Calculated c-axis product of resistivity and mean free path and density of states near the Fermi level of crystals of two elements

Calculations with PBEsol in FLEUR gave the c-axis product of resistivity and mean free path and density of states near the Fermi level shown below for 7 crystals of two elements. The crystal structures were relaxed beforehand with a different method, r2SCAN.

| crystal | structure | c-axis product of resistivity and mean free path (×10⁻¹⁶ Ω m²) | DOS within 0.2 eV of the Fermi level (states/eV per atom) |
|---|---|---|---|
| CuAg | WC type | 8.35 | 0.31 |
| RhRu | WC type | 5.27 | 1.10 |
| IrRu | WC type | 4.90 | 0.89 |
| CdPt | P4/mmm | 9.18 | 0.27 |
| AgPd | WC type | 13.32 | 0.49 |
| PdPt | P4/mmm | 4.28 | 1.91 |
| PtRu | WC type | 5.08 | 1.39 |

As a rule, the density of states near the Fermi level is lower for the crystals whose c-axis product of resistivity and mean free path is larger. Compare RhRu and IrRu. The c-axis product of resistivity and mean free path is 5.27 ×10⁻¹⁶ Ω m² for RhRu and 4.90 ×10⁻¹⁶ Ω m² for IrRu, and the density of states near the Fermi level is 1.10 states/eV per atom for RhRu and 0.89 states/eV per atom for IrRu. The crystal with the larger c-axis product of resistivity and mean free path thus has the higher density of states near the Fermi level, against the tendency. Averaged over the 3 crystals that contain ruthenium, the c-axis product of resistivity and mean free path is 5.08 ×10⁻¹⁶ Ω m². Over the remaining crystals it is 8.78 ×10⁻¹⁶ Ω m². The c-axis product of resistivity and mean free path ranges from 4.28 ×10⁻¹⁶ Ω m² for PdPt to 13.32 ×10⁻¹⁶ Ω m² for AgPd.